**Computed change in volume per atom and distance to the site's neighbours across a set of point defects in crystals that contain tin**

The table below lists the change in volume per atom and distance to the site's neighbours of 7 point defects in crystals that contain tin, all calculated with PET-MAD-S 1.6 in UPET.

| crystal | crystal structure | defect | change in volume (%) | mean distance to neighbours (Å) |
|---|---|---|---|---|
| KInSn | half-Heusler | Ge-doped, cell of 24 atoms | −1.084 | 3.163 |
| Sn3Pb3SeS5 | Cm | 11.1% Li | −1.710 | 2.926 |
| Sn4As3 | R-3m | 8.33% P | −0.656 | 2.816 |
| SnS | rock salt | Cu-doped, cell of 32 atoms | −3.252 | 2.745 |
| Cu2ZnSnSe4 | I-4 | Au-doped, cell of 40 atoms | 1.092 | 2.586 |
| SnS2 | Fd-3m | Al-doped, cell of 24 atoms | −2.239 | 2.457 |
| Ni3Sn2S2 | R-3m | 25% P | −1.083 | 2.168 |

With 3.163 Å, Ge-doped KInSn shows the largest distance to the site's neighbours in the table, while the smallest distance to the site's neighbours, 2.168 Å, belongs to Ni3Sn2S2 with 25% P. Comparing the change in volume per atom with the distance to the site's neighbours across the table reveals no systematic trend.